# Electron affinity, ionisation energy, minimum direct gap and energy above the bulk of sheets that contain iodine from calculation

For 15 sheets that contain iodine, the following table gives the electron affinity, ionisation energy, minimum direct gap and energy above the bulk. These values come from calculations with r2SCAN+D3(BJ), carried out in GPAW 26.7.0.

| crystal | form | electron affinity (eV) | ionisation energy (eV) | minimum direct gap (eV) | energy above the bulk (J/m²) |
|---|---|---|---|---|---|
| Mg3ICl5 | single layer | 1.68 | 7.541 | 5.864 | 0.155 |
| MgI2 | 2 layers | 2.44 | 6.721 | 4.718 | 0.192 |
| Cd2I3Cl | 3 layers | 4.15 | 6.634 | 2.480 | 0.177 |
| CdI2 | 3 layers | 3.85 | 6.610 | 2.921 | 0.197 |
| BiIO | 2 layers | 4.67 | 6.590 | 2.281 | 0.275 |
| PbI2 | 3 layers | 3.74 | 6.512 | 2.779 | 0.172 |
| SnPbI6 | single layer | 5.34 | 6.442 | 1.213 | 0.183 |
| YSbI6 | 2 layers | 3.51 | 6.428 | 2.930 | 0.177 |
| HgI2 | 5 layers | 4.62 | 6.296 | 1.672 | 0.200 |
| BiSbI6 | 3 layers | 3.98 | 6.289 | 2.308 | 0.176 |
| ZnI2 | 2 layers | 3.13 | 6.250 | 3.141 | 0.201 |
| SbAsI6 | single layer | 3.94 | 6.233 | 2.349 | 0.194 |
| ZrIN | 2 layers | 4.41 | 6.146 | 1.738 | 0.251 |
| BiSbS2I2 | 2 layers | 3.94 | 5.894 | 1.959 | 0.387 |
| CuI | 5 layers | 2.64 | 4.785 | 2.148 | 0.312 |

The two ends of the table in minimum direct gap are Mg3ICl5, with 5.864 eV, and SnPbI6, with 1.213 eV, the former having the largest minimum direct gap and the latter the smallest minimum direct gap. As a tendency, the crystals whose electron affinity is larger show a smaller minimum direct gap, even if a few do not fit. A counterexample is provided by Cd2I3Cl, whose electron affinity of 4.15 eV is larger than the 2.64 eV of CuI, while its minimum direct gap (2.480 eV) is nevertheless larger than the 2.148 eV of CuI.